Using optB88-vdW in SIESTA 5.4.2, the band gaps were calculated for 9 crystals that contain bismuth, and these values make up the table below. Before these calculations, the structures of the crystals had been relaxed with a different method, PBE+D3(BJ). While the other values come from the calculations, the mean atomic mass is fixed by the formula of each crystal.

```
crystal	mean atomic mass (u)	band gap (eV)
AlBiO3 (R-3)	56.79	2.8
Zn3Bi2S2Cl8 (C2/m)	64.12	2.5
TiBiO3 (R-3)	60.97	0.8
BiSbTe2S (R3m)	123.60	0.5
BiSbTeSe2 (R3m)	123.26	0.4
Bi4Te3S3 (R3m)	131.49	0.3
BiSbTe2Se (Cm)	132.98	0.2
Bi2TeSeS (R3m)	131.32	0.2
Mg2BiTe2 (P6_3/mmc)	102.56	0.0
```

The two ends of the range of band gap are AlBiO3, with the largest band gap of 2.8 eV, and Mg2BiTe2, with the smallest band gap of 0.0 eV. In most cases, the crystals with a larger band gap are the ones whose mean atomic mass is lower, so the two properties tend to change in opposite directions. Not all crystals fit this pattern, as the case of Bi4Te3S3 and Mg2BiTe2 shows: the band gap of Bi4Te3S3 is larger (0.3 eV against 0.0 eV), while its mean atomic mass is higher (131.49 u against 102.56 u). Among the 6 crystals that contain tellurium, the band gap averages 0.3 eV, whereas the other crystals average 2.0 eV.